# Calculated electron affinity, minimum direct gap, surface energy and ionisation energy of films that contain lead

We consider 12 films that contain lead. Their electron affinity, minimum direct gap, surface energy and ionisation energy were calculated at the LDA level with CP2K and are listed in the table.

```
crystal          crystal structure    film  electron affinity (eV)  minimum direct gap (eV)  surface energy (J/m²)  ionisation energy (eV)
CdPbSeS(11-20)                 R3m   4.0 Å                   3.653                    2.072                   0.27                    5.27
PbSnS2(110)                 P4/mmm   5.9 Å                   3.254                    1.327                   0.21                    4.58
SnPb4Se5(010)                 R-3m   4.3 Å                   3.658                    1.244                   0.34                    4.86
Pb3SeS2(11-20)               P-3m1   8.4 Å                   3.744                    1.098                   0.45                    4.77
PbS(001)                 rock salt  11.7 Å                   3.563                    1.027                   0.31                    4.59
Pb2SeS(11-20)                  R3m   6.3 Å                   4.202                    0.927                   0.60                    4.66
SiGePbC(11-20)                P3m1   3.8 Å                   4.117                    0.788                   0.90                    4.88
SiGe2Pb(11-20)                P3m1   8.3 Å                   4.442                    0.723                   0.86                    4.77
SnPbTeSe(11-20)                R3m   6.6 Å                   4.308                    0.543                   0.51                    4.64
SnPb2S3(001)                  Immm  12.4 Å                   3.727                    0.536                   0.47                    4.17
SnPbTeS(11-20)                 R3m   6.5 Å                   4.276                    0.488                   0.50                    4.62
Pb4SeS3(10-10)                R-3m   6.1 Å                   4.453                    0.396                   0.57                    4.82
```

- As a rule, though not without exceptions, the crystals with the larger minimum direct gaps show the smaller electron affinities.
- An example that departs from the trend is Pb2SeS(11-20). Its minimum direct gap of 0.927 eV lies above the 0.536 eV of SnPb2S3(001), yet its electron affinity is larger: 4.202 eV against 3.727 eV.
- The minimum direct gap ranges from 0.396 eV for Pb4SeS3(10-10) to 2.072 eV for CdPbSeS(11-20).